The values of volume per atom and density in this table are calculated, not measured. They come from PBE runs in VASP 6.6.1 for 8 crystals that contain sulfur.

| crystal | structure | volume per atom (Å³) | density (g/cm³) |
|---|---|---|---|
| HgS2 | Pa-3 | 23.35 | 6.276 |
| Zn2CdHgS4 | P3m1 | 23.25 | 5.106 |
| CeS | rock salt | 22.92 | 6.238 |
| Zn4CdS5 | R3m | 21.30 | 4.166 |
| Zn2GeSnS6 | R3 | 19.75 | 4.326 |
| Zn5SeS4 | Immm | 17.20 | 5.156 |
| Co2SbAsS2 | P2_1 | 15.60 | 6.718 |
| Cr2CuS4 | C2/m | 15.33 | 4.578 |

Of all entries, Co2SbAsS2 shows the highest density (6.718 g/cm³). The lowest density belongs to Zn4CdS5 (4.166 g/cm³). These data show no clear trend of volume per atom with density. The mean atomic mass, in u, divided by the volume per atom, in Å³, gives the density. A factor of 1.6605 turns this into g/cm³. Volumes from PBE tend to be slightly too large. The densities are then slightly too low. Calculations of this kind do not show whether all of these crystals can be made. Some exist only on paper.